For 12 point defects in crystals that contain silicon we collect here the change in volume per atom, substitution energy, distance to the site's neighbours and density of states near the Fermi level, obtained from calculations with PBEsol in VASP.

| crystal | crystal structure | defect | change in volume (%) | substitution energy (eV) | mean distance to neighbours (Å) | DOS within 0.4 eV of the Fermi level (states/eV per atom) |
|---|---|---|---|---|---|---|
| Si2GeSnC2 | P3m1 | N-doped, cell of 24 atoms | -0.241 | -1.55 | 2.08 | 0.13 |
| Si6GeC5 | Pmm2 | In-doped, cell of 48 atoms | 2.133 | 2.41 | 2.16 | 0.06 |
| Si3C | P-4m2 | P-doped, +1.2% biaxial strain in the (001) plane, cell of 32 atoms | -0.763 | -0.93 | 2.26 | 0.11 |
| CoNi3Si8 | Pm-3m | Mn-doped, cell of 24 atoms | -0.015 | 0.33 | 2.30 | 0.25 |
| Si3Pb | P-4m2 | Al-doped, cell of 32 atoms | -1.492 | -0.56 | 2.44 | 0.21 |
| Pt2Si | P31m | Ge-doped, cell of 27 atoms | 0.786 | 1.05 | 2.56 | 0.20 |
| TiNiSi2 | P4/mmm | V-doped, cell of 32 atoms | -0.799 | 0.67 | 2.57 | 0.53 |
| WSi2 | I4/mmm | Ge-doped, cell of 27 atoms | 0.637 | 0.76 | 2.64 | 0.14 |
| SiSn | P3m1 | Bi-doped, cell of 24 atoms | 1.019 | 0.59 | 2.88 | 0.23 |
| Ti2WMoSi4 | Pmm2 | Pb-doped, cell of 32 atoms | 2.829 | 4.61 | 2.88 | 0.51 |
| Ti7Nb3Si6 | P-62m | Zr-doped, cell of 32 atoms | 0.995 | -0.24 | 3.04 | 0.76 |
| SrAg2Si2 | I4/mmm | La-doped, cell of 25 atoms | -0.572 | -0.87 | 3.32 | 0.30 |

As a rule, crystals with a higher density of states near the Fermi level also tend to have a larger distance to the site's neighbours, though the tendency is not strict. The tendency breaks down for Mn-doped CoNi3Si8 and Ge-doped WSi2: Mn-doped CoNi3Si8 has the higher density of states near the Fermi level of the two (0.25 states/eV per atom against 0.14 states/eV per atom), yet its distance to the site's neighbours (2.30 Å) is smaller than that of Ge-doped WSi2 (2.64 Å). The distance to the site's neighbours is largest for La-doped SrAg2Si2 (3.32 Å) and smallest for N-doped Si2GeSnC2 (2.08 Å). If we separate out the 3 crystals that contain carbon, their mean distance to the site's neighbours comes to 2.17 Å, while the rest average 2.74 Å.